All 18 crystals that contain erbium in the table were run through VASP with PBE to obtain their density and volume per atom. With PBE, expect volumes a little above measurement and densities a little below.

| crystal | density (g/cm³) | volume per atom (Å³) |
|---|---|---|
| ErNb2 (P6/mmm) | 9.1 | 21.59 |
| BaErO4 (F-43m) | 7.9 | 12.88 |
| ErCl (CsCl type) | 7.7 | 21.77 |
| ErS (rock salt) | 7.6 | 21.64 |
| ErBe (CsCl type) | 7.6 | 19.21 |
| ErBe (NiAs type) | 6.8 | 21.63 |
| ErBe (P6/mmm) | 6.5 | 22.59 |
| Er4Cl (P4/mmm) | 6.4 | 36.80 |
| BaErB4 (R3m) | 5.7 | 17.00 |
| ErGaP2 (P-4m2) | 4.8 | 25.64 |
| Ba4Er (P-43m) | 4.1 | 58.61 |
| Ba4Er (Pm-3m) | 3.8 | 63.21 |
| Ba4Er (Im-3m) | 3.7 | 64.07 |
| Ba4Er (I-43m) | 3.7 | 64.09 |
| Sr4Er (Pm-3m) | 3.3 | 51.63 |
| Rb4ErP (F-43m) | 3.1 | 48.55 |
| Sr4Er (R-3m) | 3.1 | 56.25 |
| K3ErC2 (P-3m1) | 2.8 | 30.04 |

Ba4Er (I-43m) has the largest volume per atom of the set, 64.09 Å³, while the smallest volume per atom is that of BaErO4, 12.88 Å³. There is a general tendency for a higher density to come with a smaller volume per atom. Not every pair follows the tendency. The density of Ba4Er (Pm-3m) is higher than that of K3ErC2 (3.8 g/cm³ versus 2.8 g/cm³), while its volume per atom of 63.21 Å³ is larger than the 30.04 Å³ of K3ErC2. Why is Ba4Er (Pm-3m) denser than K3ErC2 despite the larger volume per atom? Its atoms are heavier on average (143 u versus 51 u), which outweighs the extra volume in the ratio that defines density. Among the 3 crystals that contain beryllium, the mean volume per atom comes to 21.14 Å³, while the others have a mean of 39.58 Å³.